Density of states near the Fermi level, mean nearest-neighbour distance and work function for a set of films that contain palladium

The density of states near the Fermi level, mean nearest-neighbour distance and work function given here for 8 films that contain palladium were calculated, with PBEsol as the method and the unnamed code as the code.

```
crystal             crystal structure                    film  DOS within 0.2 eV of the Fermi level (states/eV per atom)  mean nearest-neighbour distance (Å)  work function (eV)
Hf2Pd(100)                          –  8 Å, Pd at the surface                                                      0.792                               2.7766                 3.8
Ag3Au11Pd4(110)                     –  8 Å, Pd at the surface                                                      0.362                               2.7256                 4.9
SrPdP(11-20)                 P6_3/mmc                   6.1 Å                                                      0.990                               2.5766                 3.4
Mn2FeCuPd2Si2(110)                  –  8 Å, Cu at the surface                                                      0.498                               2.4668                 4.7
InNiPdSb(100)                  Pmn2_1                   3.6 Å                                                      0.667                               2.4655                 4.3
Mn2Ni3Pd(100)                       –  8 Å, Mn at the surface                                                      0.884                               2.4465                 3.8
CoPd(11-20)                   WC type                   5.3 Å                                                      1.366                               2.3971                 4.7
Rb2AgPdF6(100)                 I4/mmm                   9.2 Å                                                      0.319                               2.1848                 5.3
```

In most cases, the crystal with the higher density of states near the Fermi level has the smaller work function. Against the tendency, the work function of CoPd(11-20) is larger than that of Hf2Pd(100) (4.7 eV against 3.8 eV), even though CoPd(11-20) has the higher density of states near the Fermi level (1.366 states/eV per atom against 0.792 states/eV per atom). At the top of the range in density of states near the Fermi level sits CoPd(11-20) with 1.366 states/eV per atom, and at the bottom Rb2AgPdF6(100) with 0.319 states/eV per atom.